The table lists the mean nearest-neighbour distance and density of 9 crystals of space group Fm-3m that contain tin, calculated with PET-MAD-S 1.6 in UPET. Unlike the other columns, the mean atomic mass comes from the formula, not from the calculations.

| crystal | mean nearest-neighbour distance (Å) | mean atomic mass (u) | density (g/cm³) |
|---|---|---|---|
| Pt7Sn | 2.819 | 185.5 | 19.5 |
| BaSrSn6 | 3.477 | 117.2 | 6.5 |
| In3Sn | 3.252 | 115.8 | 7.3 |
| Cs2SnPbBr6 | 3.169 | 107.1 | 4.4 |
| Rb2SnBr6 | 2.881 | 85.5 | 4.1 |
| Ge3Sn | 2.996 | 84.1 | 6.7 |
| K2SnBr6 | 2.866 | 75.1 | 3.8 |
| Sr2TiSnO6 | 2.131 | 43.8 | 5.7 |
| K2SnF6 | 2.193 | 34.5 | 3.5 |

Ordered by density, the crystals fall roughly into the same order of mean atomic mass. Ge3Sn is an exception: its density is higher than that of Cs2SnPbBr6 (6.7 g/cm³ against 4.4 g/cm³), yet its mean atomic mass is lower (84.1 u against 107.1 u). The lower density of Cs2SnPbBr6 relative to Ge3Sn, despite its heavier atoms, follows from the space each atom occupies: the volume per atom is 40.55 Å³ for Cs2SnPbBr6 and 20.70 Å³ for Ge3Sn. As density is mean atomic mass divided by volume per atom, the larger volume decides the comparison. Another counterexample concerns Sr2TiSnO6 and Rb2SnBr6. Although Sr2TiSnO6 has the higher density of the two (5.7 g/cm³ versus 4.1 g/cm³), its mean atomic mass is lower (43.8 u versus 85.5 u). Although the atoms of Rb2SnBr6 are heavier than those of Sr2TiSnO6, Rb2SnBr6 is the less dense crystal. Density is mean atomic mass over volume per atom, and the volume per atom of Rb2SnBr6, 34.26 Å³, exceeds that of Sr2TiSnO6, 12.67 Å³, enough to outweigh the greater mass. Pt7Sn has the highest density in the table, at 19.5 g/cm³, and K2SnF6 the lowest, at 3.5 g/cm³.